Calculations with VASP at the PBE level supply the volume per atom and minimum direct gap of the 14 crystals of space group C2 assembled in the table.

| crystal | volume per atom (Å³) | minimum direct gap (eV) |
|---|---|---|
| MgHfTa2O8 | 11.26 | 3.9 |
| Mg2SiSnN4 | 12.46 | 2.2 |
| Li2HfMoO6 | 12.59 | 2.7 |
| MgSc6HfO12 | 14.19 | 4.0 |
| Ca2WMoO8 | 14.27 | 3.3 |
| Si3SnO8 | 16.38 | 3.4 |
| Au2SbAsO8 | 17.77 | 1.9 |
| Ti2GeO6 | 18.20 | 3.7 |
| ZnGa4HgS8 | 22.30 | 1.6 |
| GaAlAs2 | 23.65 | 0.9 |
| Si2SnS6 | 24.50 | 1.6 |
| TeSe5 | 29.77 | 0.9 |
| Cd4Sb6ICl | 34.57 | 1.1 |
| In2HgAs2Br2 | 35.27 | 1.4 |

The data suggest that the minimum direct gap is generally smaller in crystals whose volume per atom is larger. One departure from the trend concerns Ti2GeO6 and Mg2SiSnN4. Although the volume per atom of Ti2GeO6 is larger, at 18.20 Å³ compared with 12.46 Å³, its minimum direct gap is larger, 3.7 eV against 2.2 eV.

Likewise, In2HgAs2Br2 has a larger volume per atom than GaAlAs2, with 35.27 Å³ against 23.65 Å³, but its minimum direct gap of 1.4 eV is nonetheless larger than that of GaAlAs2, which is 0.9 eV. Those 7 crystals in the table that contain oxygen show a mean volume per atom of 14.95 Å³, the rest one of 26.07 Å³.

The volumes reported here come from PBE, which usually gives values slightly larger than measured and therefore densities that are slightly too low.